Listed below are 14 crystals that contain oxygen together with their volume per atom, elastic constant C44 and Debye temperature, as calculated with PET-OMAD-S+D3(BJ) in UPET 0.3.1.

| crystal | structure | volume per atom (Å³) | C44 (GPa) | elastic Debye temperature (K) |
|---|---|---|---|---|
| Li2BiAsO6 | R3 | 10.6 | 18.35 | 379 |
| Li2BiPO6 | R3 | 9.9 | 18.94 | 422 |
| ZnO | wurtzite | 11.6 | 31.63 | 371 |
| Li2VBiO6 | R3 | 10.5 | 32.08 | 418 |
| Li2NbBiO6 | R3 | 11.2 | 45.80 | 426 |
| ZrO2 | P4_2/nmc | 10.9 | 52.04 | 573 |
| LiTaO3 | P4/mbm | 11.1 | 64.47 | 565 |
| GaWBiO6 | P312 | 12.4 | 68.14 | 391 |
| GaBiTeO6 | P312 | 12.9 | 71.34 | 418 |
| GaBiSeO6 | P312 | 11.8 | 76.71 | 456 |
| BaSnO3 | cubic perovskite | 13.8 | 97.35 | 510 |
| BaTiO3 | cubic perovskite | 12.3 | 127.99 | 617 |
| GeO2 | P4_2/mnm | 9.3 | 151.27 | 698 |
| Si3GeO8 | R-3 | 7.6 | 236.90 | 1062 |

In this set, no crystal exceeds Si3GeO8 in Debye temperature (1062 K), and none falls below ZnO (371 K). Crystals with a higher Debye temperature mostly show a higher elastic constant C44 too, even if a few do not follow this pattern. Compare Li2BiPO6 with GaWBiO6. Although Li2BiPO6 has the higher Debye temperature (422 K versus 391 K), its elastic constant C44 of 18.94 GPa is lower than that of GaWBiO6, which is 68.14 GPa. Averaged over the 7 crystals that contain bismuth, the Debye temperature is 416 K, compared with 628 K for the remaining ones. Whether every crystal listed here can be made is not something these calculations can answer, and some are known only on paper.